Calculated values of band gaps for 12 crystals of space group P2/m follow. Method: PBE0@PBE. Program: GPAW 26.7.0. The structures used here were first relaxed with PBEsol. Mean atomic mass is taken from the formula, not from the calculations.

| crystal | mean atomic mass (u) | band gap (eV) |
|---|---|---|
| LuYO3 | 62 | 6.67 |
| LaYO3 | 55 | 6.21 |
| ZrSi3O8 | 25 | 4.00 |
| NaSbTeSe | 88 | 1.55 |
| BaSrBi4O12 | 70 | 3.49 |
| HfSn3O8 | 55 | 4.11 |
| BaSrNb4O12 | 44 | 6.32 |
| ZrSi2GeO8 | 29 | 4.22 |
| HfSi3O8 | 33 | 4.49 |
| ZrGe3O8 | 36 | 4.00 |
| BaSrAs4O12 | 40 | 5.94 |
| ZrSiGe2O8 | 33 | 4.29 |

Across these crystals, the band gap does not follow the mean atomic mass in any clear way. Of all entries, LuYO3 shows the largest band gap (6.67 eV) and NaSbTeSe the smallest band gap (1.55 eV).